**Table of volume per atom and formation energy for crystals that contain phosphorus**

For 9 crystals that contain phosphorus, we report the volume per atom and formation energy as obtained from calculations with PBE, run in VASP. The mean atomic mass is included for reference and comes from the formula, not from the calculations.

```
crystal                  mean atomic mass (u)  volume per atom (Å³)  formation energy (eV/atom)
Al2BP2N (P3m1)                           23.5                  14.4                      -0.482
DyNi4P12 (Im-3)                          45.2                  14.5                      -0.371
Ho2Mn12Sb3P4 (P-6)                       70.4                  14.8                      -0.388
NbP4 (P4/mmm)                            43.4                  16.8                      -0.277
PdPBr (P2_12_12_1)                       72.4                  21.8                      -0.181
AlGa3As2P2 (I2_12_12_1)                  56.0                  22.2                      -0.418
GaIn4As4P (I4mm)                         86.0                  22.5                      -0.013
Al4As3P (Pm)                             45.5                  23.7                      -0.248
Hg6AsP (P-6m2)                          163.7                  25.3                       0.288
```

As a rule, though not without exceptions, the crystals whose formation energy is higher are also those whose volume per atom is larger. One departure from this trend is DyNi4P12: its formation energy of -0.371 eV/atom is higher than that of AlGa3As2P2 (-0.418 eV/atom), yet its volume per atom, 14.5 Å³, is smaller than the 22.2 Å³ of AlGa3As2P2.